Values of bulk modulus, shear modulus and minimum optical phonon frequency for crystals of space group Cm that contain carbon

This table lists the bulk modulus, shear modulus and minimum optical phonon frequency of 8 crystals of space group Cm that contain carbon, calculated with PET-OMat-S in UPET.

```
crystal     bulk modulus (GPa)  shear modulus (GPa)  min. optical phonon at Γ (cm⁻¹)
Ta2VW3C6                   329                  195                            124.0
Nb3Si3C5                   210                  127                            142.6
Hf2Ti3B2C3                 210                  123                            153.6
Si5GeC4                    157                  116                            160.5
VSi5SnC5                   165                  110                            122.8
TaMo3CN                    254                   80                            117.8
Ge5C3                      106                   65                             79.4
GePb6C                      31                    8                             24.4
```

The minimum optical phonon frequency ranges from 24.4 cm⁻¹ for GePb6C up to 160.5 cm⁻¹ for Si5GeC4. The shear modulus and the minimum optical phonon frequency mostly move together, so a higher shear modulus usually means a higher minimum optical phonon frequency. Compare Ta2VW3C6 with Si5GeC4. Although the shear modulus of Ta2VW3C6 is higher (195 GPa against 116 GPa), its minimum optical phonon frequency is lower, at 124.0 cm⁻¹ against 160.5 cm⁻¹.